Below are mean nearest-neighbour distance, density and density of states near the Fermi level for 12 crystals that contain silicon. The values come from MS2 calculations run in VASP. Mean atomic mass is a property of the formula, not a result of these runs.

| crystal | mean nearest-neighbour distance (Å) | density (g/cm³) | DOS within 0.2 eV of the Fermi level (states/eV per atom) | mean atomic mass (u) |
|---|---|---|---|---|
| ZrTaSiGe (Pmm2) | 2.6562 | 9.040 | 0.41 | 93.22 |
| SiGe (NiAs type) | 2.6023 | 4.753 | 0.36 | 50.36 |
| IrSi (CsCl type) | 2.5749 | 13.918 | 1.14 | 110.15 |
| NbWSiGe (Pmm2) | 2.5645 | 9.950 | 0.52 | 94.37 |
| NbMoSi (P-62m) | 2.5606 | 7.825 | 0.37 | 72.31 |
| SiSn (P-3m1) | 2.5431 | 4.540 | 0.22 | 73.40 |
| TiSi2 (Fddd) | 2.5252 | 4.131 | 0.35 | 34.68 |
| TiWSi4 (F222) | 2.4966 | 6.995 | 0.29 | 57.34 |
| HfCoSi (half-Heusler) | 2.4841 | 9.341 | 0.71 | 88.50 |
| SiGe2Pb (R3m) | 2.4822 | 6.077 | 0.12 | 95.14 |
| NiSi (Pmmn) | 2.3233 | 6.397 | 0.26 | 43.39 |
| ZrSiC2 (Pmm2) | 1.8466 | 4.792 | 0.40 | 35.83 |

Sorting by density brings out a trend. A higher density generally means a higher density of states near the Fermi level. SiGe2Pb and TiSi2 go against this. SiGe2Pb has the higher density (6.077 g/cm³ against 4.131 g/cm³), yet its density of states near the Fermi level is lower: 0.12 states/eV per atom against 0.35 states/eV per atom. Likewise, TiWSi4 does not follow the rule when set against ZrSiC2. Its density is higher (6.995 g/cm³ against 4.792 g/cm³), but its density of states near the Fermi level is lower (0.29 states/eV per atom against 0.40 states/eV per atom). The density of states near the Fermi level ranges from 0.12 states/eV per atom for SiGe2Pb to 1.14 states/eV per atom for IrSi.